# Calculated band gap and effective electron mass of crystals that contain tin

For 11 crystals that contain tin, the band gap and effective electron mass are given in the following table. The values were obtained from calculations with WC in GPAW 26.7.0. Before these calculations, the crystal structures had been relaxed with r2SCAN. Unlike the other values, the mean atomic mass is not a calculated result. It is taken from the formula. These results do not indicate whether each crystal can be made. Some of the crystals have so far been described only on paper.

| crystal | mean atomic mass (u) | band gap (eV) | electron mass (mₑ) |
|---|---|---|---|
| Cs2SnI3Br3 (R3m) | 111.7 | 0.6 | 0.279 |
| GeSnO4 (P2_1/c) | 42.6 | 0.9 | 0.183 |
| SiGeSn2O8 (C2/m) | 38.8 | 1.5 | 0.234 |
| SiGe2SnO8 (P-1) | 35.0 | 1.6 | 0.253 |
| SnS2 (I-42d) | 60.9 | 1.8 | 0.333 |
| Tl2SnCl6 (Fm-3m) | 82.2 | 2.4 | 0.473 |
| Si2GeSnO8 (Immm) | 31.3 | 2.5 | 0.312 |
| Ba2Zr4SnPbO12 (Amm2) | 57.9 | 2.8 | 1.061 |
| TiSiSn2O8 (P3m1) | 36.8 | 3.0 | 0.731 |
| Hf2SiSnO8 (I-4m2) | 52.6 | 3.5 | 0.546 |
| TiSi2SnO8 (P3m1) | 29.2 | 3.5 | 1.012 |

Of all crystals in the table, Ba2Zr4SnPbO12 has the largest effective electron mass, 1.061 mₑ, while GeSnO4 has the smallest effective electron mass, 0.183 mₑ. It can be seen that effective electron mass and band gap mostly rise together: the crystals with a larger effective electron mass usually have a larger band gap. The trend does not hold everywhere. Compared with Hf2SiSnO8, Ba2Zr4SnPbO12 has a larger effective electron mass (1.061 mₑ against 0.546 mₑ), but its band gap is smaller (2.8 eV against 3.5 eV). The table can be split into the 4 crystals that contain germanium and the rest. The mean effective electron mass is 0.245 mₑ for the first group and 0.634 mₑ for the second.